Below are the outward shift of the neighbours, maximum shift of a host atom and defect formation energy of 11 point defects in crystals that contain sulfur. All values were calculated with MACE-MPA-0 using MACE.

```json
[
  {"crystal": "In2SN", "crystal structure": "R-3m", "defect": "S-on-N antisite, cell of 28 atoms", "mean outward shift of neighbours (Å)": 0.2, "max. shift of a host atom (Å)": 0.247, "defect formation energy (eV)": -1.15},
  {"crystal": "Sn4Te2SeS", "crystal structure": "P2/m", "defect": "S-on-Se antisite, −1.5% biaxial strain in the (001) plane, cell of 32 atoms", "mean outward shift of neighbours (Å)": -0.1, "max. shift of a host atom (Å)": 0.076, "defect formation energy (eV)": 0.07},
  {"crystal": "Na2S", "crystal structure": "Pnma", "defect": "Na vacancy (4-fold site), cell of 23 atoms", "mean outward shift of neighbours (Å)": 0.1, "max. shift of a host atom (Å)": 0.273, "defect formation energy (eV)": 0.39},
  {"crystal": "Si2CSO", "crystal structure": "Cc", "defect": "C vacancy, cell of 29 atoms", "mean outward shift of neighbours (Å)": -0.2, "max. shift of a host atom (Å)": 0.414, "defect formation energy (eV)": 0.80},
  {"crystal": "Pb4TeSeS2", "crystal structure": "R3m", "defect": "Pb vacancy (next to 6 S), cell of 31 atoms", "mean outward shift of neighbours (Å)": 0.1, "max. shift of a host atom (Å)": 0.173, "defect formation energy (eV)": 1.57},
  {"crystal": "Pb2TeS", "crystal structure": "R-3m", "defect": "Te vacancy, cell of 27 atoms", "mean outward shift of neighbours (Å)": 0.0, "max. shift of a host atom (Å)": 0.271, "defect formation energy (eV)": 1.65},
  {"crystal": "Cd8SeS7", "crystal structure": "Cmmm", "defect": "Cd vacancy (site 4 of 4), cell of 31 atoms", "mean outward shift of neighbours (Å)": 0.1, "max. shift of a host atom (Å)": 0.197, "defect formation energy (eV)": 2.15},
  {"crystal": "PtS2", "crystal structure": "–", "defect": "S-on-Pt antisite, sheet, cell of 36 atoms", "mean outward shift of neighbours (Å)": 0.0, "max. shift of a host atom (Å)": 0.029, "defect formation energy (eV)": 2.46},
  {"crystal": "La4MgS6O", "crystal structure": "P6_3mc", "defect": "S vacancy (3-fold site), cell of 23 atoms", "mean outward shift of neighbours (Å)": 0.2, "max. shift of a host atom (Å)": 0.194, "defect formation energy (eV)": 3.68},
  {"crystal": "ScS", "crystal structure": "rock salt", "defect": "S vacancy, cell of 31 atoms", "mean outward shift of neighbours (Å)": 0.0, "max. shift of a host atom (Å)": 0.031, "defect formation energy (eV)": 3.80},
  {"crystal": "Al2CS", "crystal structure": "R3m", "defect": "Al vacancy (3-fold site), cell of 27 atoms", "mean outward shift of neighbours (Å)": 0.3, "max. shift of a host atom (Å)": 0.274, "defect formation energy (eV)": 4.83}
]
```

The maximum shift of a host atom ranges from 0.029 Å for the S-on-Pt antisite in PtS2 up to 0.414 Å for the C vacancy in Si2CSO. As far as this table goes, the maximum shift of a host atom and the outward shift of the neighbours look unrelated. With a maximum shift of a host atom of 0.271 Å for the Te vacancy in Pb2TeS and 0.274 Å for the Al vacancy in Al2CS, the two are close, yet the outward shift of the neighbours is 0.0 Å for the Te vacancy in Pb2TeS and 0.3 Å for the Al vacancy in Al2CS. The defect energies are for neutral defects, with atoms exchanged with the pure elements.